Computed densities of states near the Fermi level of crystals that contain lanthanum

The densities of states near the Fermi level given here for 8 crystals that contain lanthanum were obtained by calculation, using PBE as implemented in CP2K. The crystal structures had been relaxed with PBEsol before these calculations were made. The column with the mean atomic mass is derived from the formula of each crystal rather than calculated.

```
crystal,mean atomic mass (u),DOS within 0.2 eV of the Fermi level (states/eV per atom)
LaC2 (I4/mmm),54.31,0.303
KLaSnBiO6 (F-43m),60.17,0.113
La2ScVO6 (P4/mmm),46.97,0.275
La2TiCuS6 (Fm-3m),58.16,0.293
LaSi2 (I4_1/amd),65.03,0.471
LaIrSi3 (I4mm),83.08,0.309
LaTiPb4 (P6/mmm),169.26,1.335
LaGaHg (P-6m2),136.41,0.725
```

In most cases, a crystal whose density of states near the Fermi level is higher also has a mean atomic mass that is higher, although there are exceptions. Not every pair follows the trend. LaC2, whose density of states near the Fermi level is higher than that of KLaSnBiO6 (0.303 states/eV per atom versus 0.113 states/eV per atom), has a mean atomic mass of 54.31 u, which is lower than the 60.17 u found for KLaSnBiO6.

The calculations say nothing about whether all of these crystals can be made, and a few of them exist only on paper.